For 19 crystals of four elements, the formation energy, density and volume per atom were obtained from PBEsol calculations carried out with VASP, and the results are collected in the following table. Mean atomic masses are fixed by the chemical formula and therefore require no calculation.

```
crystal              formation energy (eV/atom)  mean atomic mass (u)  density (g/cm³)  volume per atom (Å³)
Hf4TaNb3Re4 (P2/m)                        -0.30                159.87            14.74                 18.01
NiAg4PdSn2 (P-4m2)                        -0.12                104.25            10.32                 16.77
Cu3Au3Sn5Sb (P3m1)                        -0.14                124.74            10.11                 20.49
Mn3Ga2Co3N2 (Pmmm)                        -0.35                 50.91             8.31                 10.17
V2GePbO6 (Fm-3m)                          -1.85                 47.77             7.20                 11.02
Rb2Pt3Se2S2 (Fmm2)                        -0.69                108.69             7.01                 25.73
V2Mn2SiGe (P4mm)                          -0.28                 52.08             6.82                 12.68
SnPbPBr (P2/m)                            -0.36                109.20             6.60                 27.46
Sn6Te2Se3S (Pm)                           -0.39                103.04             6.25                 27.39
GaAgSeO (Pm)                              -0.63                 68.14             6.19                 18.29
LiTiWO5 (Amm2)                            -2.51                 39.83             5.71                 11.59
Sc3Al2InN6 (C2/m)                         -1.34                 32.31             5.07                 10.59
Sc4AlGa3O12 (R3)                          -2.89                 30.40             4.80                 10.52
Ca2YRuO6 (C2/m)                           -2.54                 36.61             4.77                 12.75
CaZrAl2O6 (Imm2)                          -3.22                 28.13             4.71                  9.91
BaLi3GaTe4 (P-43m)                        -0.68                 82.03             4.18                 32.58
Al3Ga2In2P7 (I-4m2)                       -0.41                 47.63             3.65                 21.65
RbCaInP2 (P-4m2)                          -0.53                 60.46             3.02                 33.27
HfSi2SnO8 (Fmm2)                          -2.55                 40.11             2.87                 23.22
```

The formation energy is highest for NiAg4PdSn2, with -0.12 eV/atom, and lowest for CaZrAl2O6, with -3.22 eV/atom. A higher formation energy is usually accompanied by a higher mean atomic mass in this table. Not every crystal fits. Mn3Ga2Co3N2 has a higher formation energy than Rb2Pt3Se2S2 (-0.35 eV/atom against -0.69 eV/atom), but a lower mean atomic mass (50.91 u against 108.69 u).